The table below lists the elastic constant C44, lattice parameter a, elastic constant C12 and minimum optical phonon frequency of 6 crystals of space group P4/nmm. I calculated all values with PBE+D3(BJ) in the unnamed plane-wave code.

| crystal | C44 (GPa) | a (Å) | C12 (GPa) | min. optical phonon at Γ (cm⁻¹) |
|---|---|---|---|---|
| SnO | 29.0 | 3.838 | 82.70 | 110.2 |
| ZnSe | 20.9 | 4.069 | 16.66 | 80.6 |
| PbO | 16.5 | 4.035 | 63.96 | 80.9 |
| YBiS2O | 14.2 | 3.896 | 63.70 | 30.0 |
| LuBiS2O | 11.7 | 3.857 | 64.09 | 23.8 |
| LaBiTe2O | 6.9 | 4.268 | 49.25 | 18.9 |

SnO has the highest minimum optical phonon frequency here (110.2 cm⁻¹), while LaBiTe2O sits at the other end with 18.9 cm⁻¹. Crystals with a higher minimum optical phonon frequency mostly turn out to have a higher elastic constant C44 as well. The rule does not hold for PbO compared with ZnSe. Its minimum optical phonon frequency is higher (80.9 cm⁻¹ versus 80.6 cm⁻¹), but its elastic constant C44 is lower (16.5 GPa versus 20.9 GPa). If I separate the 3 crystals that contain bismuth from the others, their mean minimum optical phonon frequency comes to 24.2 cm⁻¹, compared with 90.6 cm⁻¹.